This table collects lattice parameter a and density for 11 crystals of the CsCl type, each calculated with SCAN in VASP.

```
crystal  a (Å)  density (g/cm³)
LuHg     3.575            13.65
LuZn     3.433             9.87
MnRh     3.010             9.61
ZrPd     3.324             8.93
TiMo     3.149             7.65
ScRh     3.195             7.53
TlBr     3.978             7.50
AgBr     3.552             6.96
CoSi     2.752             6.93
AlNi     2.856             6.11
CsI      4.597             4.44
```

The highest density in the table belongs to LuHg, at 13.65 g/cm³, and the lowest to CsI, at 4.44 g/cm³. The density and the lattice parameter a of these crystals vary independently, as far as the table shows.